The table lists the work function and density of states near the Fermi level of 10 films with (100) faces, calculated with PBE+rVV10L in VASP. Prior to these calculations, all structures were relaxed with PBEsol.

| crystal | crystal structure | film | work function (eV) | DOS within 0.2 eV of the Fermi level (states/eV per atom) |
|---|---|---|---|---|
| ZrCuSiP(100) | P4/nmm | 7.1 Å | 4.74 | 0.5 |
| VPd3(100) | I4/mmm | 5.7 Å | 4.68 | 1.1 |
| Ni2SiGe(100) | – | 9 Å, Ge at the surface | 4.66 | 0.4 |
| KMg3Hg2Bi3(100) | – | 7 Å, Hg at the surface | 4.36 | 0.7 |
| TiGe2(100) | Fddd | 7.5 Å | 4.08 | 0.8 |
| Al5Ga(100) | C2/m | 12.0 Å | 4.25 | 0.4 |
| CuAg2Sn(100) | Pmn2_1 | 9.2 Å | 4.49 | 0.3 |
| HfCoNiSi2(100) | I-4m2 | 3.7 Å | 4.41 | 0.6 |
| Pd4S(100) | P-42_1c | 7.7 Å | 4.90 | 0.6 |
| VIr3(100) | I4/mmm | 9.5 Å | 5.07 | 1.1 |

No clear relation between work function and density of states near the Fermi level is apparent in this table. The work function ranges from 4.08 eV for TiGe2(100) to 5.07 eV for VIr3(100).